Using SevenNet, SevenNet-l3i5+D3(BJ) calculations were carried out for 9 crystals of space group R3 that contain germanium. The table holds their calculated formation energy, density and lattice parameter a.

| crystal | formation energy (eV/atom) | density (g/cm³) | a (Å) |
|---|---|---|---|
| ZnCdGe2O6 | −1.473 | 6.78 | 5.1952 |
| MgCdGe2O6 | −1.853 | 5.87 | 5.0883 |
| Co4Si3Ge | −0.640 | 7.47 | 6.2503 |
| Zn2GeSnO6 | −1.581 | 6.52 | 5.1950 |
| Mg2TiGeO6 | −2.602 | 4.36 | 5.0391 |
| Cu2GeSnO6 | −1.139 | 6.58 | 5.1430 |
| Mg2GeSnO6 | −2.170 | 5.30 | 5.1555 |
| Cd2GeSnO6 | −1.457 | 7.31 | 5.4615 |
| TiZn2GeO6 | −1.986 | 5.74 | 5.0910 |

Across the table, the lattice parameter a ranged from 5.0391 Å for Mg2TiGeO6 to 6.2503 Å for Co4Si3Ge. Where the lattice parameter a was larger, the density was usually higher too. Against this, Mg2GeSnO6 had a larger lattice parameter a than MgCdGe2O6 (5.1555 Å and 5.0883 Å), while its density was lower (5.30 g/cm³ and 5.87 g/cm³). With an almost equal lattice parameter a, at 5.1952 Å and 5.1555 Å, ZnCdGe2O6 and Mg2GeSnO6 still differed in the density, at 6.78 g/cm³ and 5.30 g/cm³.